### Point defects in crystals that contain germanium: change in volume per atom, distance to the site's neighbours and density of states near the Fermi level

I calculated the change in volume per atom, distance to the site's neighbours and density of states near the Fermi level of 14 point defects in crystals that contain germanium with r2SCAN, using the unnamed plane-wave code, and collected the results in the table below.

| crystal | crystal structure | defect | change in volume (%) | mean distance to neighbours (Å) | DOS within 0.4 eV of the Fermi level (states/eV per atom) |
|---|---|---|---|---|---|
| Ac4LiHgGe2 | R-3m | 6.25% Ba | 0.3 | 3.463 | 0.78 |
| ThGe2 | Cmmm | 25% Ba | 6.3 | 3.359 | 0.42 |
| BaMgAgGe2 | I-4m2 | As-doped, cell of 25 atoms | 0.1 | 2.782 | 0.24 |
| SiGe4Sn2Pb | Pm | 12.5% Bi | 1.2 | 2.759 | 0.19 |
| Ti3VSi2Ge2 | Pmmm | Al-doped, cell of 32 atoms | -0.4 | 2.735 | 0.60 |
| SiGeSn2 | P3m1 | As-doped, cell of 32 atoms | 0.9 | 2.708 | 0.18 |
| Ni7PdSi4Ge4 | Pm | 12.5% In | 1.5 | 2.621 | 0.29 |
| Si2Ge9C | P3m1 | Sn-doped, cell of 36 atoms | 1.8 | 2.570 | 0.09 |
| Si3Ge5Pb2 | I-4m2 | 20% P | -1.1 | 2.523 | 0.23 |
| Si3Ge2Sn2C3 | R3m | Sb-doped, cell of 40 atoms | 0.5 | 2.208 | 0.12 |
| Si3Ge2C | Cm | 25% B | 0.8 | 2.074 | 0.10 |
| Ge3C | R3m | 8.33% P | -1.1 | 2.058 | 0.13 |
| GeC | Imm2 | Al-doped, cell of 30 atoms | -0.4 | 1.967 | 0.23 |
| Si3GeC2 | I-4m2 | N-doped, cell of 30 atoms | -1.3 | 1.945 | 0.16 |

The density of states near the Fermi level is highest for Ac4LiHgGe2 with 6.25% Ba, at 0.78 states/eV per atom, and lowest for Sn-doped Si2Ge9C, at 0.09 states/eV per atom. I see a tendency for crystals with a higher density of states near the Fermi level to have a larger distance to the site's neighbours too, with some exceptions. Against this tendency, the distance to the site's neighbours of Al-doped GeC (1.967 Å) is smaller than that of Sn-doped Si2Ge9C (2.570 Å), although Al-doped GeC has a higher density of states near the Fermi level (0.23 states/eV per atom against 0.09 states/eV per atom). The 6 crystals that contain carbon have a mean density of states near the Fermi level of 0.14 states/eV per atom, the others one of 0.37 states/eV per atom.